For 14 crystals of space group Cmmm that contain gallium, the mean nearest-neighbour distance and density listed here were calculated with PBE, using VASP.

| crystal | mean nearest-neighbour distance (Å) | density (g/cm³) |
|---|---|---|
| Ga3Pt5 | 2.6360 | 16.1 |
| Hf2AlGa | 2.9592 | 10.1 |
| Al2GaNi2Pt | 2.5216 | 9.1 |
| LuGa2Pd | 2.6409 | 9.1 |
| TaNbGa6 | 2.7063 | 8.9 |
| Nb2AlGa5 | 2.7019 | 7.3 |
| Ga7InN8 | 2.1042 | 7.3 |
| YGa2Pd | 2.6648 | 7.0 |
| GaHgO2 | 1.9976 | 6.9 |
| V3Ga | 2.6033 | 6.7 |
| NbGaO4 | 1.9918 | 5.6 |
| YAl2GaN4 | 2.1314 | 5.3 |
| Ga4Te3S | 2.7458 | 5.3 |
| SrAl3Ga | 2.7813 | 3.6 |

Of the crystals listed, Ga3Pt5 has the highest density, 16.1 g/cm³, and SrAl3Ga the lowest, 3.6 g/cm³. Judging from this table, the mean nearest-neighbour distance says little about the density. Similar in mean nearest-neighbour distance (2.6360 Å and 2.6033 Å), the crystals Ga3Pt5 and V3Ga nonetheless differ markedly in density, at 16.1 g/cm³ and 6.7 g/cm³.